This table lists the densities of states near the Fermi level of 13 crystals of space group Pmm2, as calculated with r2SCAN in GPAW 26.7.0. The mean atomic mass is not a calculated result but follows from the formula.

```
crystal	mean atomic mass (u)	DOS within 0.2 eV of the Fermi level (states/eV per atom)
Ti3NbSi2Ge2	55	0.47
TaSiC2	58	0.31
WMo3C4	65	0.19
TaNbWMoN4	76	0.38
NiCu5Sn2	77	0.33
AlCu3Ag4	81	0.27
Ti2Nb3Mo3	83	1.18
CoPdSbAs	91	0.54
ZrHfSiGe	93	0.37
GeSnPb3C3	106	0.15
Zn3Pt3Sn2	127	0.29
Ti3Ir2W3	135	0.59
Au3Pd3Sn2	143	0.36
```

Density of states near the Fermi level ranges from 0.15 states/eV per atom for GeSnPb3C3 to 1.18 states/eV per atom for Ti2Nb3Mo3. Across the table, knowing the density of states near the Fermi level of a crystal says little about its mean atomic mass. The 3 crystals that contain titanium have a mean density of states near the Fermi level of 0.75 states/eV per atom, the others one of 0.32 states/eV per atom.